We now look at 9 crystals of 5 elements. Their Poisson's ratio and mean nearest-neighbour distance, as given below, come from SevenNet-l3i5 calculations carried out in SevenNet.

```
crystal,structure,Poisson's ratio,mean nearest-neighbour distance (Å)
BaTiSnPbO6,Aem2,0.2227,2.07
YScGaInN4,P2/m,0.3417,2.30
Ba2Ti4SnPbO12,Amm2,0.2590,2.01
ZrHfTi2Pb4O12,I4mm,0.3230,2.05
CaMg4PbS6O24,P-3,0.2052,1.60
NiPt4WMoSi5,Pm,0.3857,2.43
ZnCd3Te2SeS,Pm,0.3464,2.60
AlGa2Cd3Bi3Te3,Cm,0.3530,2.78
MgZnSi2GeO8,Cm,0.2523,1.73
```

The highest Poisson's ratio in the table belongs to NiPt4WMoSi5 (0.3857). The lowest Poisson's ratio belongs to CaMg4PbS6O24 (0.2052). Crystals with a larger mean nearest-neighbour distance mostly have a higher Poisson's ratio as well, although this is a tendency rather than a strict rule. Not every pair follows this. Although BaTiSnPbO6 has a larger mean nearest-neighbour distance than Ba2Ti4SnPbO12 (2.07 Å against 2.01 Å), its Poisson's ratio is lower (0.2227 against 0.2590). Whether every one of these crystals can be made is not something these calculations can answer. Some exist only as calculated structures.